**Crystals that contain indium: band gap, formation energy and volume per atom from calculations**

For 16 crystals that contain indium we calculated the band gap, formation energy and volume per atom with r2SCAN in VASP 6.6.1, and the table collects the results. The mean atomic mass is just the formula's atomic masses averaged, so it is not an output of the calculations.

```
crystal	mean atomic mass (u)	band gap (eV)	formation energy (eV/atom)	volume per atom (Å³)
ScZn2Al2InO8 (C2/m)	34	3.35	-2.6551	10.9
Y2ScInO6 (R3)	43	4.49	-3.3723	13.3
YTaNbInO8 (P2)	50	3.93	-3.0649	12.4
In3WMo2O12 (C2/m)	51	0.36	-2.0165	12.1
AlIn3AsN3 (Pm)	61	0.00	-0.3376	16.9
In2BAsP2 (P3m1)	63	0.00	0.0391	21.8
Ga2In2AsP3 (Cm)	67	1.07	-0.4135	23.4
InP (WC type)	73	0.00	0.1218	21.6
AlInSbP (Cm)	74	0.80	-0.3026	27.2
InAg3O2 (Pmma)	78	0.00	-0.2469	18.2
In3SbP2 (Imm2)	88	0.32	-0.2980	28.6
Al2GaIn3Sb6 (P31m)	100	0.48	-0.2157	32.2
In2CuAg (Pmm2)	100	0.00	0.1049	19.3
In3Cu (P3m1)	102	0.00	0.1010	22.3
Ga2In6Te7S (Amm2)	110	0.20	-0.3866	31.3
InAgAuPd (F-43m)	132	0.00	-0.2531	17.5
```

As a rough pattern, crystals with a higher formation energy tend to have a smaller band gap, though not every pair follows it. One pair that breaks the pattern is Al2GaIn3Sb6 and AlIn3AsN3. The formation energy of Al2GaIn3Sb6 is -0.2157 eV/atom and that of AlIn3AsN3 is -0.3376 eV/atom, yet the band gap of Al2GaIn3Sb6, 0.48 eV, is larger than the 0.00 eV of AlIn3AsN3. Averaged over the 5 crystals that contain oxygen, the band gap is 2.43 eV. Over the remaining crystals it is 0.26 eV.